Formation energy and net spin moment per atom of crystals that contain mercury

Computed with PBEsol (Quantum ESPRESSO): formation energy and net spin moment per atom for 9 crystals that contain mercury. Mean atomic masses are from the formulas, not from the runs.

```
crystal                formation energy (eV/atom)  mean atomic mass (u)  net moment per atom (μB)
Ba2MnHgO4 (P4/mmm)                        -2.0547                    74                       0.0
Hg2Re2O7 (Fd-3m)                          -1.1588                    81                       0.1
Ba4CoCuHg2O8 (I4/mmm)                     -1.6981                    75                       0.1
MgCd2Cu2HgO6 (Cm)                         -0.9058                    56                       0.2
Al4FeHgS8 (F-43m)                         -0.8695                    44                       0.3
Al4FeHgSe8 (F-43m)                        -0.6174                    71                       0.3
CrHg6 (Fm-3m)                              0.1944                   179                       0.6
MnHgTeSe (P3m1)                           -0.0731                   116                       1.2
MnHgS2 (R3m)                              -0.2999                    80                       1.2
```

Where the net spin moment per atom is larger, the formation energy is mostly higher as well. An exception: MnHgS2 has a larger net spin moment per atom than CrHg6 (1.2 μB, 0.6 μB), and still its formation energy is lower (-0.2999 eV/atom, 0.1944 eV/atom). For the 4 entries that contain oxygen, the net spin moment per atom averages 0.1 μB. The remaining ones average 0.7 μB.